revPBE calculations performed in PySCF 2.15.1 provide the density of states near the Fermi level and Fermi velocity of the 18 crystals of two elements collected here. All values refer to crystal structures that had been relaxed with PBEsol in an earlier step. The mean atomic mass is included for reference. It is derived from the formula rather than from the calculations.

```
crystal   structure  DOS within 0.2 eV of the Fermi level (states/eV per atom)  mean atomic mass (u)  mean Fermi velocity (×10⁵ m/s)
CsRb3         Fm-3m                                                      0.941                  97.3                             5.4
AgMo3        P4/mmm                                                      0.927                  98.9                             3.5
IrRu           C2/m                                                      0.896                 146.6                             6.6
RuMo        WC type                                                      0.890                  98.5                             5.2
MoN       NiAs type                                                      0.803                  55.0                             3.6
NiTe2     CdI2 type                                                      0.532                 104.6                             5.9
WMo            Cmmm                                                      0.528                 139.9                             7.8
LaIn3    Cu3Au type                                                      0.512                 120.8                             6.0
ScS       rock salt                                                      0.508                  38.5                             7.5
MoP       NiAs type                                                      0.427                  63.5                             6.0
LaO       rock salt                                                      0.416                  77.5                             8.5
LuS       rock salt                                                      0.405                 103.5                             9.6
SiGe          I-4m2                                                      0.359                  50.4                            13.3
LiPb      CsCl type                                                      0.336                 107.1                            14.2
SiC         WC type                                                      0.285                  20.0                            10.8
Cd3Au    Cu3Au type                                                      0.285                 133.6                            12.6
TaSi2        I4/mmm                                                      0.274                  79.0                             7.7
Al3Ir    Cu3Au type                                                      0.268                  68.3                             9.1
```

- The highest density of states near the Fermi level in the table belongs to CsRb3 (0.941 states/eV per atom), the lowest density of states near the Fermi level to Al3Ir (0.268 states/eV per atom).
- Density of states near the Fermi level and Fermi velocity are negatively correlated in this set: crystals whose density of states near the Fermi level is higher mostly have a lower Fermi velocity.
- LuS and TaSi2 run counter to this tendency. With 0.405 states/eV per atom, LuS has a higher density of states near the Fermi level than TaSi2 with 0.274 states/eV per atom, but a higher Fermi velocity: 9.6 ×10⁵ m/s compared with 7.7 ×10⁵ m/s.
- The tendency is also not followed by SiGe relative to Al3Ir. The density of states near the Fermi level is higher for SiGe (0.359 states/eV per atom) than for Al3Ir (0.268 states/eV per atom), whereas the Fermi velocity is higher for SiGe (13.3 ×10⁵ m/s) than for Al3Ir (9.1 ×10⁵ m/s).
- The 3 crystals that contain silicon have a mean density of states near the Fermi level of 0.306 states/eV per atom, compared with 0.578 states/eV per atom for the others.